For 17 crystals that contain hafnium, the Young's modulus and bulk modulus given below were calculated with PET-OMat-S, using UPET 0.3.1. The column of mean atomic mass depends only on the formula of each crystal, not on the calculations.

```
crystal,structure,Young's modulus (GPa),mean atomic mass (u),bulk modulus (GPa)
HfGaAu,half-Heusler,130.64,148.39,123.5
Hf3TiZnAu,Cm,130.95,140.95,114.9
ZrHf,R-3m,89.96,134.86,87.4
Hf2CoPd,Heusler,77.24,130.58,151.1
Hf3CN2,Cmmm,402.82,95.92,250.1
ZrHfAs3Se,P4mm,148.96,95.58,110.2
Hf4NbCrN6,P-3m1,335.82,78.58,253.4
ZrHf3Si6Ge2,C2,205.51,78.37,123.7
ZrHfTiPdSi4,Pm,127.18,67.04,134.0
ZrHf2Ti5N4,Amm2,280.04,61.96,189.4
Ba2HfTiO6,Amm2,206.83,59.70,127.2
HfNi2SnO6,R3,190.30,51.06,160.0
Zr2HfMoO8,Pmm2,227.01,48.74,172.4
HfTi2CrN4,P2/m,348.07,47.78,251.9
HfV5N6,P-6m2,398.73,43.10,308.3
HfTa2Si9C12,P31m,208.10,39.05,190.3
HfV3O8,C2/m,277.86,38.28,219.2
```

Crystals with a higher bulk modulus generally have a higher Young's modulus as well. Contrary to this tendency, the Young's modulus of Hf2CoPd (77.24 GPa) is lower than that of ZrHfAs3Se (148.96 GPa), even though the bulk modulus of Hf2CoPd (151.1 GPa) is higher than that of ZrHfAs3Se (110.2 GPa).

The 5 crystals in the table that contain nitrogen differ in mean Young's modulus from the others: 353.10 GPa compared with 168.38 GPa. Of the crystals listed, Hf3CN2 has the highest Young's modulus (402.82 GPa) and Hf2CoPd the lowest (77.24 GPa).